## Maximum zone-centre phonon frequency without LO shift, minimum optical phonon frequency and formation energy for a set of crystals of space group P-6

Below are 9 crystals of space group P-6. Their maximum zone-centre phonon frequency without LO shift, minimum optical phonon frequency and formation energy were calculated using PET-OMat-S as implemented in UPET.

<table>
<tr><th>crystal</th><th>max. phonon at Γ, no LO shift (cm⁻¹)</th><th>min. optical phonon at Γ (cm⁻¹)</th><th>formation energy (eV/atom)</th></tr>
<tr><td>Ru4GePb</td><td>326.13</td><td>-59.0</td><td>0.457</td></tr>
<tr><td>Ru4GeSn</td><td>329.10</td><td>-49.6</td><td>0.243</td></tr>
<tr><td>Ni6Si2Ge</td><td>390.66</td><td>100.7</td><td>-0.467</td></tr>
<tr><td>VW2N3</td><td>675.94</td><td>126.3</td><td>-0.522</td></tr>
<tr><td>Ni3Pt3Si2Ge</td><td>367.70</td><td>78.6</td><td>-0.549</td></tr>
<tr><td>Sc3V3N8</td><td>940.50</td><td>75.9</td><td>-1.072</td></tr>
<tr><td>Zr3Si3N8</td><td>922.90</td><td>-113.0</td><td>-1.139</td></tr>
<tr><td>Ti3Si3N8</td><td>930.66</td><td>126.0</td><td>-1.169</td></tr>
<tr><td>Hf3Si3N8</td><td>938.21</td><td>-107.8</td><td>-1.203</td></tr>
</table>

The minimum optical phonon frequency ranges from -113.0 cm⁻¹ for Zr3Si3N8 to 126.3 cm⁻¹ for VW2N3. We see no obvious link between minimum optical phonon frequency and formation energy in this set. The minimum optical phonon frequency along Ti3Si3N8 126.0 cm⁻¹, Zr3Si3N8 -113.0 cm⁻¹, Hf3Si3N8 -107.8 cm⁻¹, in which only one element changes down its group, follows no single direction. The phonon frequencies below give imaginary modes as negative values. Such a mode means the structure cannot be stable in this form.